We report here the electron affinity, band gap and ionisation energy of 12 films with (010) faces that contain germanium, each calculated with PBE in GPAW.

| crystal | crystal structure | film | electron affinity (eV) | band gap (eV) | ionisation energy (eV) |
|---|---|---|---|---|---|
| SiGeO4(010) | P2_1/c | 4.4 Å | 5.58 | 3.068 | 8.6 |
| ZrGeO4(010) | Cmmm | 6.8 Å | 5.65 | 1.811 | 7.5 |
| SiGe3Sn2(010) | Cm | 4.3 Å, H-capped | 3.29 | 1.685 | 5.0 |
| SiGe(010) | Pmm2 | 5.9 Å, H-capped | 3.20 | 1.560 | 4.8 |
| GeO2(010) | Pbcn | 5.4 Å | 6.17 | 1.548 | 7.7 |
| Ge2TeS(010) | Cm | 12.1 Å | 4.05 | 0.932 | 5.0 |
| GeSn2Te2Se(010) | P2_1/m | 4.3 Å | 3.83 | 0.829 | 4.7 |
| Si2Ge2SnC(010) | Cm | 3.7 Å | 4.06 | 0.740 | 4.8 |
| Ge2SnTe2Se(010) | Cm | 4.2 Å | 3.92 | 0.728 | 4.6 |
| Si3Ge(010) | Cc | 6.7 Å, H-capped | 3.70 | 0.643 | 4.3 |
| Si7Ge(010) | Cmm2 | 14.2 Å, H-capped | 3.95 | 0.491 | 4.4 |
| SiGe5(010) | Imm2 | 18.1 Å, H-capped | 3.89 | 0.484 | 4.4 |

Crystals with a higher ionisation energy tend to have a larger band gap as well. Exceptions do occur. GeO2(010) has a higher ionisation energy than SiGe3Sn2(010) (7.7 eV against 5.0 eV), yet its band gap is smaller (1.548 eV against 1.685 eV). Nor does the tendency hold for Ge2TeS(010) and SiGe(010). Here the ionisation energy of Ge2TeS(010), 5.0 eV, is higher than the 4.8 eV of SiGe(010), but the corresponding band gap values are 0.932 eV and 1.560 eV, so the band gap of Ge2TeS(010) is smaller. At 3.068 eV, the band gap of SiGeO4(010) is the largest in the table. That of SiGe5(010), 0.484 eV, is the smallest. For the 3 entries that contain oxygen, the mean band gap is 2.142 eV, against 0.899 eV for the others.